The table lists the density, volume per atom, reflectance at 589 nm and refractive index at 193 nm of 8 crystals that contain lutetium, calculated with r2SCAN in VASP 6.6.1.

```
crystal             density (g/cm³)  volume per atom (Å³)  reflectance at 589 nm (%)  refractive index at 193 nm
LuScC3N6 (Cm)                  4.44                11.549                       17.4                         2.0
LaLuAl2O6 (P-3m1)              6.30                12.235                       10.6                         2.4
LuYN2 (P-3m1)                  8.63                14.034                       25.9                         2.4
Lu3AlN (Pm-3m)                 9.53                19.724                       53.6                         1.2
Lu5YAl2N2 (I4/mmm)             8.66                20.063                       53.7                         1.3
Lu2YAlN (P4/mmm)               7.81                20.398                       54.0                         1.4
LuY2AlN (P4/mmm)               6.21                21.048                       54.6                         1.2
Lu3ScSb4 (Pm-3m)               8.00                27.433                       41.1                         1.4
```

LuY2AlN has the highest reflectance at 589 nm in the table, at 54.6 %, and LaLuAl2O6 the lowest, at 10.6 %. Crystals with a higher refractive index at 193 nm mostly have a lower reflectance at 589 nm. The trend fails for Lu2YAlN against Lu3AlN: Lu2YAlN leads in refractive index at 193 nm (1.4 against 1.2), but its reflectance at 589 nm is higher (54.0 % against 53.6 %).

Calculations of this kind do not show whether all of these crystals can be made, and some of them exist only on paper.